Calculations with PET-MAD-S 1.6, carried out in UPET 0.3.1, give the lattice parameter a and Young's modulus of the 12 crystals with the zinc-blende structure listed below.

| crystal | a (Å) | Young's modulus (GPa) |
|---|---|---|
| CdS | 5.8768 | 40.1 |
| AlSb | 6.1837 | 67.5 |
| SiSn | 6.0290 | 71.1 |
| AlAs | 5.6816 | 100.4 |
| GaAs | 5.6731 | 100.5 |
| YN | 5.2646 | 103.1 |
| AlP | 5.4758 | 119.4 |
| HfC | 5.0244 | 139.8 |
| InN | 4.9959 | 141.5 |
| BeS | 4.8693 | 162.7 |
| AlN | 4.3705 | 323.0 |
| SiC | 4.3583 | 403.2 |

On the whole, a larger lattice parameter a goes with a lower Young's modulus in this table. AlSb and CdS run against this tendency: the lattice parameter a of AlSb is larger (6.1837 Å against 5.8768 Å), yet its Young's modulus is higher (67.5 GPa against 40.1 GPa). Along the series AlN 323.0 GPa, AlP 119.4 GPa, AlAs 100.4 GPa, AlSb 67.5 GPa, in which one element moves down its group, the Young's modulus falls at each step. The Young's modulus spans from 40.1 GPa for CdS up to 403.2 GPa for SiC.